Project table of crystals of space group R-3m with volume per atom and formation energy

Below are calculated volume per atom and formation energy for 19 crystals of space group R-3m. The method throughout is PBE, and the code is VASP 6.6.1.

```
crystal     volume per atom (Å³)  formation energy (eV/atom)
GdYBi2                      32.3                      -0.924
Na2Ti3Cl8                   23.7                      -1.532
Ga5Bi                       23.1                       0.073
La2GaAgAu4                  22.8                      -0.619
Ni3Bi3S8                    21.2                      -0.156
CaLi4MgSn2                  19.9                      -0.410
La2AlRu3                    19.3                      -0.305
Ni3AuGe6                    16.2                      -0.170
W3Mo                        16.1                      -0.003
HgPtO2                      15.5                      -0.010
Mn2Ru7Mo4                   15.1                       0.183
ZrV2Cu9                     13.6                       0.126
Ho2Mn15Ir2                  13.6                      -0.046
Sm2Al2Fe15                  13.5                      -0.061
Y3Sc2N5                     13.4                      -1.758
Co2PtRuSi4                  12.5                      -0.346
Ti4MoC5                     10.2                      -0.737
InBN2                        9.1                       0.932
ZrVH4                        7.9                      -0.321
```

Do not look for a trend between the formation energy and the volume per atom here, because the table does not show one. No crystal in the table has a formation energy above that of InBN2 (0.932 eV/atom) or below that of Y3Sc2N5 (-1.758 eV/atom).

With PBE, volumes usually come out slightly too large, so the densities are slightly too low.